### Computed mean nearest-neighbour distance and shear modulus of crystals that contain arsenic

The table lists the mean nearest-neighbour distance and shear modulus of 13 crystals that contain arsenic, which we calculate with LDA in GPAW 26.7.0.

| crystal | structure | mean nearest-neighbour distance (Å) | shear modulus (GPa) |
|---|---|---|---|
| Al6SbAs5 | P3m1 | 2.45 | 39 |
| Al2InAs3 | P3m1 | 2.46 | 36 |
| ZrRhAs | half-Heusler | 2.60 | 65 |
| Al3SbAs2 | P3m1 | 2.47 | 37 |
| LaAs | zinc blende | 2.89 | 2 |
| GaAs | zinc blende | 2.44 | 45 |
| AlGaSbAs | P3m1 | 2.49 | 36 |
| Ga3InAs4 | P-43m | 2.47 | 39 |
| Al3As2P | P3m1 | 2.40 | 43 |
| MgNiAs | half-Heusler | 2.45 | 47 |
| GaB2SbAs2 | P3m1 | 2.18 | 73 |
| FeAs2 | Pnnm | 2.31 | 131 |
| Ba2TaAsO6 | Fm-3m | 2.17 | 82 |

A higher shear modulus tends to go with a smaller mean nearest-neighbour distance in this set. One exception involves ZrRhAs and Al6SbAs5. The shear modulus of ZrRhAs is higher (65 GPa against 39 GPa), but its mean nearest-neighbour distance is larger (2.60 Å against 2.45 Å). Of all entries, LaAs has the largest mean nearest-neighbour distance, at 2.89 Å, and Ba2TaAsO6 has the smallest, at 2.17 Å.